### Calculated elastic constant C12 and lattice parameter a for crystals of space group Pm-3

The table lists elastic constant C12 and lattice parameter a for 16 crystals of space group Pm-3. All values were calculated with SevenNet-l3i5 in SevenNet 0.13.0.

| crystal | C12 (GPa) | a (Å) |
|---|---|---|
| Ti6InSn | 85 | 5.243 |
| V6InSn | 131 | 4.982 |
| V6NiSi | 150 | 4.677 |
| V6AlIn | 129 | 4.918 |
| Mn6AlIn | 66 | 4.643 |
| AlInMo6 | 181 | 5.045 |
| Ta6AuPd | 150 | 5.232 |
| FeNiW6 | 126 | 4.948 |
| V6NiSn | 139 | 4.820 |
| V6AlP | 152 | 4.697 |
| V6FeAu | 146 | 4.769 |
| Mn6FeNi | 139 | 4.488 |
| Ta6CuAu | 136 | 5.198 |
| InW6Sn | 141 | 5.147 |
| NaScPd6O8 | 112 | 5.790 |
| V6FePt | 182 | 4.718 |

For elastic constant C12, the top value is 182 GPa, for V6FePt. The bottom value is 66 GPa, for Mn6AlIn. The elastic constant C12 does not follow the lattice parameter a in any clear way in these data. Similar lattice parameter a does not mean similar elastic constant C12 here. Ti6InSn and Ta6AuPd have 5.243 Å and 5.232 Å, but 85 GPa and 150 GPa.